## Elastic constants C11 of crystals of three elements

The elastic constants C11 of 7 crystals of three elements were calculated with PET-OMat-S in UPET 0.3.1 and are gathered in the table that follows. No calculation lies behind the mean atomic mass, which is determined by the composition given in the formula.

| crystal | C11 (GPa) | mean atomic mass (u) |
|---|---|---|
| Ta2VOs (Heusler) | 390.2 | 150.8 |
| CeIrAs (P6_3/mmc) | 198.8 | 135.8 |
| Co2Rh2Ru (I4/mmm) | 399.8 | 85.0 |
| Ni3Cu3Sn2 (R3m) | 214.6 | 75.5 |
| V2GeSn (P3m1) | 70.2 | 73.3 |
| Mn4Ni5Pt (P4/mmm) | 182.9 | 70.8 |
| AlSb2P3 (I-4m2) | 67.4 | 60.6 |

Crystals with a higher mean atomic mass tend to have a higher elastic constant C11 as well, though the trend is not strict. Not every pair follows it, however. For Ta2VOs the mean atomic mass is 150.8 u and for Co2Rh2Ru it is 85.0 u, so Ta2VOs has the higher mean atomic mass, but its elastic constant C11 of 390.2 GPa is lower than the 399.8 GPa found for Co2Rh2Ru. The elastic constant C11 ranges from 67.4 GPa for AlSb2P3 to 399.8 GPa for Co2Rh2Ru.